This table holds the band gaps that I calculated for 10 crystals that contain silicon. The calculations were done with PBE in Quantum ESPRESSO. The crystal structures were relaxed beforehand with PBEsol. The column with the mean atomic mass comes from the formulas, not from the calculations.

```
crystal     structure  band gap (eV)  mean atomic mass (u)
TaSiGe         P4/nmm            0.0                 93.89
LaCuSi       P6_3/mmc            0.0                 76.85
Hf2SiN4          Imma            1.1                 63.01
Co6Si5Ge         Pmm2            0.0                 47.22
HfZn2SiO6          R3            3.6                 43.33
Si2Ge            C2/m            0.5                 42.93
Si2Ge           P-3m1            0.6                 42.93
Si2Ge3PbN8         C2            1.3                 42.38
Co3NiSi8         Cmmm            0.0                 38.35
CrMo2Si2N5        R3m            0.0                 37.01
```

Although the mean atomic mass of HfZn2SiO6 (43.33 u) is close to that of Si2Ge (P-3m1) (42.93 u), their band gaps differ clearly, at 3.6 eV and 0.6 eV. No clear connection between the mean atomic mass and the band gap shows up in these results.